## Computed values of minimum direct gap, ionisation energy and electron affinity across films with (10-10) faces that contain tellurium

Listed below are 9 films with (10-10) faces that contain tellurium together with their minimum direct gap, ionisation energy and electron affinity. Each value is the result of an HSE06@PBE calculation performed in GPAW 26.7.0. The geometries were taken from an earlier relaxation carried out with PBEsol.

```json
[
  {"crystal": "HgTe(10-10)", "crystal structure": "P3_121", "film": "14.3 Å", "minimum direct gap (eV)": 0.8, "ionisation energy (eV)": 5.2, "electron affinity (eV)": 4.4},
  {"crystal": "Cd3Te2S(10-10)", "crystal structure": "–", "film": "12 Å, S at the surface", "minimum direct gap (eV)": 1.8, "ionisation energy (eV)": 5.9, "electron affinity (eV)": 4.2},
  {"crystal": "Cd3Te2Se(10-10)", "crystal structure": "–", "film": "12 Å, Se at the surface", "minimum direct gap (eV)": 1.9, "ionisation energy (eV)": 5.9, "electron affinity (eV)": 4.1},
  {"crystal": "Cd3TeSe2(10-10)", "crystal structure": "–", "film": "11 Å, Te at the surface", "minimum direct gap (eV)": 1.5, "ionisation energy (eV)": 5.5, "electron affinity (eV)": 4.1},
  {"crystal": "ZnTe(10-10)", "crystal structure": "P6_422", "film": "13.5 Å", "minimum direct gap (eV)": 1.5, "ionisation energy (eV)": 5.3, "electron affinity (eV)": 3.8},
  {"crystal": "CdTe(10-10)", "crystal structure": "wurtzite", "film": "15.9 Å", "minimum direct gap (eV)": 1.9, "ionisation energy (eV)": 5.6, "electron affinity (eV)": 3.8},
  {"crystal": "Zn2TeS(10-10)", "crystal structure": "–", "film": "7 Å, S at the surface", "minimum direct gap (eV)": 2.8, "ionisation energy (eV)": 6.4, "electron affinity (eV)": 3.7},
  {"crystal": "Zn3Te2S(10-10)", "crystal structure": "–", "film": "11 Å, S at the surface", "minimum direct gap (eV)": 2.3, "ionisation energy (eV)": 5.9, "electron affinity (eV)": 3.6},
  {"crystal": "MgTe(10-10)", "crystal structure": "wurtzite", "film": "11.9 Å", "minimum direct gap (eV)": 3.3, "ionisation energy (eV)": 6.3, "electron affinity (eV)": 3.1}
]
```

The electron affinity ranges from 3.1 eV for MgTe(10-10) to 4.4 eV for HgTe(10-10). Crystals with a larger minimum direct gap tend to have a smaller electron affinity, although the relation is not strict. One departure from the trend concerns Cd3Te2Se(10-10) and ZnTe(10-10). With a minimum direct gap of 1.9 eV, Cd3Te2Se(10-10) lies above ZnTe(10-10) at 1.5 eV, but its electron affinity, 4.1 eV, is larger than that of ZnTe(10-10), 3.8 eV. Dividing the table into the 4 crystals that contain cadmium and the remainder gives mean electron affinities of 4.0 eV and 3.7 eV, respectively.